# Crystals that contain antimony: band gap, volume per atom and density

For each of 13 crystals that contain antimony, the table gives band gap, volume per atom and density. These are HSE06 results obtained with the unnamed code.

```
crystal,structure,band gap (eV),volume per atom (Å³),density (g/cm³)
Ni4AgSn2Sb,I4/mmm,0.0,17.024,8.6
Al5Ga3Sb4As4,Cm,0.7,26.589,4.4
SnSb,Pmna,0.0,28.002,7.1
AuSbTe,C2/c,0.8,28.325,8.7
FeSb,P6/mmm,0.0,19.796,7.4
InAu4Sn2Sb,I4/mmm,0.0,23.102,11.3
In2BiSb,P-4m2,0.0,36.695,6.3
Ga4SbAs4N,R3m,0.4,21.588,5.5
GaCdSbSe,R3m,0.9,28.976,5.5
InSb,P4/nmm,0.0,29.003,6.8
Ga7InSb8,F-43m,0.6,29.689,5.5
AlB2SbP2,P3m1,1.0,16.655,3.9
Al5InSb6,C222,1.7,30.205,4.5
```

- Crystals that contain aluminium (3 of them) average 1.1 eV in band gap. The remaining crystals average 0.3 eV.
- Crystals with a larger band gap mostly have a lower density.
- Compare AuSbTe and In2BiSb: band gap 0.8 eV against 0.0 eV, density 8.7 g/cm³ against 6.3 g/cm³. Here the larger band gap comes with a density that is higher.